The table lists the density, bulk modulus, longitudinal speed of sound and formation energy of 14 crystals of three elements, calculated with PET-OMat-S in UPET.

<table>
<tr><th>crystal</th><th>structure</th><th>density (g/cm³)</th><th>bulk modulus (GPa)</th><th>longitudinal speed of sound (km/s)</th><th>formation energy (eV/atom)</th></tr>
<tr><td>ScMn3S4</td><td>Pm-3m</td><td>4.101</td><td>71.7</td><td>5.6</td><td>-0.893</td></tr>
<tr><td>AlFeCo2</td><td>P4/mmm</td><td>7.213</td><td>182.2</td><td>6.6</td><td>-0.326</td></tr>
<tr><td>Li4Se3S</td><td>P3m1</td><td>3.296</td><td>32.8</td><td>3.9</td><td>-0.907</td></tr>
<tr><td>Zr3CN2</td><td>P2_1/m</td><td>6.969</td><td>230.4</td><td>7.8</td><td>-1.559</td></tr>
<tr><td>RbGa6Au4</td><td>P-6m2</td><td>9.553</td><td>61.4</td><td>3.1</td><td>-0.262</td></tr>
<tr><td>Zr2V3Zn</td><td>R-3m</td><td>6.657</td><td>115.6</td><td>4.8</td><td>-0.028</td></tr>
<tr><td>NbMoN2</td><td>P-3m1</td><td>8.523</td><td>319.5</td><td>8.2</td><td>-0.706</td></tr>
<tr><td>FeNiPt2</td><td>P3m1</td><td>15.214</td><td>207.3</td><td>4.4</td><td>-0.067</td></tr>
<tr><td>Fe3Co3Ni2</td><td>Pmmm</td><td>8.576</td><td>163.6</td><td>5.4</td><td>-0.015</td></tr>
<tr><td>CoIr2Sn3</td><td>Cmmm</td><td>11.428</td><td>139.3</td><td>4.5</td><td>-0.143</td></tr>
<tr><td>LaNi2Cu3</td><td>Cmmm</td><td>8.223</td><td>115.7</td><td>4.7</td><td>-0.237</td></tr>
<tr><td>NbInPt</td><td>half-Heusler</td><td>10.776</td><td>145.9</td><td>4.5</td><td>-0.400</td></tr>
<tr><td>IrGeP</td><td>Pmn2_1</td><td>10.075</td><td>161.5</td><td>5.4</td><td>-0.496</td></tr>
<tr><td>ZnIn2S4</td><td>P-42m</td><td>4.056</td><td>40.7</td><td>4.2</td><td>-0.641</td></tr>
</table>

The table shows a tendency for the bulk modulus to rise with the longitudinal speed of sound. Contrary to this tendency, the bulk modulus of ScMn3S4 (71.7 GPa) is lower than that of FeNiPt2 (207.3 GPa), even though the longitudinal speed of sound of ScMn3S4 (5.6 km/s) is higher than that of FeNiPt2 (4.4 km/s). Among the crystals, the 3 that contain sulfur average 48.4 GPa in bulk modulus, against 167.5 GPa for the remainder.